For each of 9 crystals of two elements, the file records the Drude plasma energy, product of resistivity and mean free path and degree of spin polarisation near the Fermi level as calculated with PBEsol using VASP.

| crystal | structure | Drude plasma energy (eV) | resistivity × mean free path (×10⁻¹⁶ Ω m²) | degree of spin polarisation (%) |
|---|---|---|---|---|
| Ni2Pt | CdI2 type | 6.85 | 4.671 | 74.38 |
| Co3Pd | Cu3Au type | 6.67 | 5.415 | 73.52 |
| Co3Ag | Pmmm | 6.13 | 7.131 | 72.36 |
| FeNi3 | P4/mmm | 6.28 | 5.472 | 66.73 |
| FeCo3 | Pmmm | 6.32 | 6.234 | 55.42 |
| CrP2 | P6/mmm | 7.80 | 5.410 | 42.37 |
| Co2Rh | CdI2 type | 6.73 | 5.130 | 27.38 |
| AlCo | NiAs type | 5.42 | 7.594 | 22.81 |
| CoRu2 | P6_3/mmc | 6.91 | 5.313 | 1.16 |

No consistent link between degree of spin polarisation near the Fermi level and product of resistivity and mean free path is apparent in these data. The values of degree of spin polarisation near the Fermi level span from 1.16 % (CoRu2) up to 74.38 % (Ni2Pt).